**Computed surface energy, ionisation energy, band gap and mean nearest-neighbour distance across films with (100) faces**

The table lists surface energy, ionisation energy, band gap and mean nearest-neighbour distance for 9 films with (100) faces, calculated with AM05 in SIESTA.

<table>
<tr><th>crystal</th><th>crystal structure</th><th>film</th><th>surface energy (J/m²)</th><th>ionisation energy (eV)</th><th>band gap (eV)</th><th>mean nearest-neighbour distance (Å)</th></tr>
<tr><td>BaIF(100)</td><td>P4/nmm</td><td>13.8 Å</td><td>0.34</td><td>4.93</td><td>4.19</td><td>2.92</td></tr>
<tr><td>ZrHfO4(100)</td><td>P2_1</td><td>10.1 Å</td><td>1.81</td><td>6.84</td><td>3.34</td><td>2.05</td></tr>
<tr><td>TiSnO4(100)</td><td>I-4m2</td><td>7.8 Å</td><td>0.63</td><td>7.01</td><td>2.43</td><td>1.93</td></tr>
<tr><td>Zn5TeSe2S2(100)</td><td>I-4m2</td><td>4.0 Å</td><td>0.35</td><td>5.12</td><td>2.28</td><td>2.36</td></tr>
<tr><td>Cd2SeS(100)</td><td>Pmn2_1</td><td>8.6 Å</td><td>0.36</td><td>5.78</td><td>1.74</td><td>2.52</td></tr>
<tr><td>NbCuO3(100)</td><td>C2/m</td><td>10.2 Å</td><td>0.42</td><td>5.66</td><td>1.50</td><td>1.86</td></tr>
<tr><td>SrZnNF(100)</td><td>P4/nmm</td><td>5.5 Å</td><td>1.03</td><td>3.19</td><td>0.98</td><td>2.17</td></tr>
<tr><td>Cs5Sr2Sb3(100)</td><td>I4/mmm</td><td>11.7 Å</td><td>0.29</td><td>1.29</td><td>0.40</td><td>3.58</td></tr>
<tr><td>GaIn4As4P(100)</td><td>I-4m2</td><td>6.3 Å</td><td>0.59</td><td>4.78</td><td>0.37</td><td>2.58</td></tr>
</table>

The ionisation energy ranges from 1.29 eV for Cs5Sr2Sb3(100) to 7.01 eV for TiSnO4(100). Sorting by mean nearest-neighbour distance roughly reverses the order by ionisation energy: the larger the mean nearest-neighbour distance, the lower the ionisation energy, on the whole. Exceptions exist, among them BaIF(100) and SrZnNF(100). The mean nearest-neighbour distance of BaIF(100) is larger (2.92 Å versus 2.17 Å), while its ionisation energy is higher (4.93 eV versus 3.19 eV).